Calculated mean nearest-neighbour distance, formation energy and density of states near the Fermi level of crystals of space group Pm

We calculated the mean nearest-neighbour distance, formation energy and density of states near the Fermi level of 7 crystals of space group Pm. The method was PBE. The calculations ran in VASP. The mean atomic mass is not a result of the calculations. It follows from the formula.

| crystal | mean nearest-neighbour distance (Å) | mean atomic mass (u) | formation energy (eV/atom) | DOS within 0.2 eV of the Fermi level (states/eV per atom) |
|---|---|---|---|---|
| SiGe3Pb4 | 2.6368 | 134.3 | 0.32 | 0.4 |
| TiPdPt2Si4 | 2.4716 | 82.1 | -0.57 | 0.6 |
| NiPdIr2Si4 | 2.3947 | 82.7 | -0.61 | 0.3 |
| HfCo2PtSi4 | 2.3739 | 75.5 | -0.45 | 0.4 |
| CoPtIr2Si4 | 2.3705 | 93.8 | -0.66 | 0.3 |
| CoNiIr2Si4 | 2.3510 | 76.8 | -0.62 | 0.3 |
| GaAuH2O4 | 1.3951 | 41.6 | -0.81 | 0.3 |

The formation energy and the mean nearest-neighbour distance tend to rise together. There may be exceptions. The tendency does not hold for HfCo2PtSi4 and TiPdPt2Si4. The formation energy of HfCo2PtSi4 is -0.45 eV/atom, that of TiPdPt2Si4 is -0.57 eV/atom. The mean nearest-neighbour distance of HfCo2PtSi4 is 2.3739 Å, that of TiPdPt2Si4 is 2.4716 Å, so it is smaller for HfCo2PtSi4. The highest formation energy in the table belongs to SiGe3Pb4, at 0.32 eV/atom. The lowest belongs to GaAuH2O4, at -0.81 eV/atom.